**Table of band gaps for crystals of two elements**

We calculated the band gaps of 8 crystals of two elements with PBE+D3, using PySCF. The results are listed below. Structure relaxation was done separately, with PBE, before these runs. The mean atomic mass was obtained from the formula and is not an output of the runs. With PBE+D3, calculated band gaps tend to come out smaller than measured values.

| crystal | structure | band gap (eV) | mean atomic mass (u) |
|---|---|---|---|
| InN | wurtzite | 0.000 | 64 |
| AlN | wurtzite | 4.137 | 20 |
| Si3N4 | P31c | 4.717 | 20 |
| ZnO | wurtzite | 0.724 | 41 |
| CdTe | wurtzite | 0.695 | 120 |
| AuBr | I4_1/amd | 1.870 | 138 |
| SiS2 | I-42d | 3.183 | 31 |
| GeO2 | rutile | 1.025 | 35 |

There is a tendency for the band gap to be smaller when the mean atomic mass is higher. The tendency does not hold for AuBr and InN. Although AuBr has a higher mean atomic mass (138 u against 64 u), its band gap of 1.870 eV is larger than the 0.000 eV of InN. The band gap is largest for Si3N4, at 4.717 eV, and smallest for InN, at 0.000 eV.